Listing of degree of spin polarisation near the Fermi level and net spin moment per atom for crystals that contain nickel

We calculate degree of spin polarisation near the Fermi level and net spin moment per atom for 11 crystals that contain nickel with rSCAN, using VASP 6.6.1, and list them below. All structures were relaxed with PBEsol before these calculations. The atomic mass column needs no calculation. Each value derives from the formula.

| crystal | structure | degree of spin polarisation (%) | mean atomic mass (u) | net moment per atom (μB) |
|---|---|---|---|---|
| FeNiPt2 | P4/mmm | 53.4 | 126.2 | 1.27 |
| Ni2PdPt | Pmmm | 69.1 | 104.7 | 0.60 |
| Co3Ni3Pt2 | P4mm | 69.0 | 92.9 | 1.10 |
| FeCoNiPt | P4/mmm | 38.9 | 92.1 | 1.47 |
| Fe3Ni3Pt2 | P4mm | 54.9 | 91.7 | 1.48 |
| Fe2Ni2Pt | I4mm | 51.3 | 84.8 | 1.50 |
| FeNi6Pt | P4/mmm | 67.9 | 75.4 | 0.94 |
| Co2NiPd | P2_1/m | 64.9 | 70.7 | 1.18 |
| Fe6CoNi2Pt | P4mm | 60.8 | 70.6 | 2.06 |
| Fe2CoNi2 | I4mm | 63.8 | 57.6 | 1.74 |
| Fe4CoNi | Pm | 58.2 | 56.8 | 2.22 |

The net spin moment per atom is largest for Fe4CoNi, at 2.22 μB, and smallest for Ni2PdPt, at 0.60 μB. Across the table, mean atomic masses and net spin moments per atom mostly move in opposite directions. Not every pair follows the rule. The mean atomic mass of FeNiPt2 is higher than that of FeNi6Pt, 126.2 u against 75.4 u, yet its net spin moment per atom, 1.27 μB, is larger than that of FeNi6Pt, 0.94 μB. Compare also Fe3Ni3Pt2 with Co2NiPd: the higher mean atomic mass belongs to Fe3Ni3Pt2 at 91.7 u, against 70.7 u for Co2NiPd, yet Fe3Ni3Pt2 has the larger net spin moment per atom, 1.48 μB against 1.18 μB. The mean net spin moment per atom is 1.58 μB for the 8 crystals that contain iron and 0.96 μB for all others.